Table of net spin moment per atom and formation energy for a set of crystals of three elements

For this screening we calculated the net spin moment per atom and formation energy of 13 crystals of three elements using PBE as implemented in VASP, and the results are collected in the table.

<table>
<tr><th>crystal</th><th>net moment per atom (μB)</th><th>formation energy (eV/atom)</th></tr>
<tr><td>LaMnAs (Amm2)</td><td>0.0</td><td>-0.662</td></tr>
<tr><td>Mn4IrSi7 (I-4m2)</td><td>0.0</td><td>-0.222</td></tr>
<tr><td>Na3V4Au (Pmmn)</td><td>0.0</td><td>0.681</td></tr>
<tr><td>Y3Cr13B2 (P6/mmm)</td><td>0.0</td><td>0.150</td></tr>
<tr><td>Y5Cr2B7 (Cmmm)</td><td>0.1</td><td>-0.007</td></tr>
<tr><td>Al2CoNi (Imm2)</td><td>0.1</td><td>-0.618</td></tr>
<tr><td>Sc4MnSi3 (I4/mcm)</td><td>0.2</td><td>-0.692</td></tr>
<tr><td>LaCo9Si4 (I4/mcm)</td><td>0.4</td><td>-0.479</td></tr>
<tr><td>TiCrN2 (P4/mmm)</td><td>0.6</td><td>-1.094</td></tr>
<tr><td>Co2AgIr (P4/mmm)</td><td>1.2</td><td>0.371</td></tr>
<tr><td>VMnBi2 (P-3m1)</td><td>1.4</td><td>0.287</td></tr>
<tr><td>Fe3Ni2Pt (P4/mmm)</td><td>1.6</td><td>-0.088</td></tr>
<tr><td>SrEuO2 (P4/mmm)</td><td>1.7</td><td>-2.756</td></tr>
</table>

We see no clear connection between the net spin moment per atom and the formation energy across these crystals. The formation energy spans from -2.756 eV/atom for SrEuO2 up to 0.681 eV/atom for Na3V4Au.